Surface energy and band gap of films with (11-20) faces

Below are 7 films with (11-20) faces. For each one the table gives the surface energy and band gap, as calculated with PBEsol in VASP.

| crystal | crystal structure | film | surface energy (J/m²) | band gap (eV) |
|---|---|---|---|---|
| TlBiTe2(11-20) | R-3m | 4.5 Å | 0.3 | 0.95 |
| VAlC2(11-20) | R3m | 6.5 Å | 2.2 | 0.58 |
| ZrHfCN(11-20) | R3m | 6.5 Å | 3.4 | 0.00 |
| CaCdF4(11-20) | R-3m | 5.7 Å | 0.6 | 3.83 |
| Ni(11-20) | hcp | 4.9 Å | 2.7 | 0.00 |
| In2AsP(11-20) | P3m1 | 6.3 Å | 0.6 | 1.08 |
| Ba2Ag2BiP(11-20) | P-6m2 | 4.7 Å | 0.6 | 0.63 |

There is a general tendency for the band gap to be smaller in crystals whose surface energy is higher. Counterexample: CaCdF4(11-20), surface energy 0.6 J/m², band gap 3.83 eV, against TlBiTe2(11-20), surface energy 0.3 J/m², band gap 0.95 eV. The surface energy is higher for CaCdF4(11-20), the band gap larger.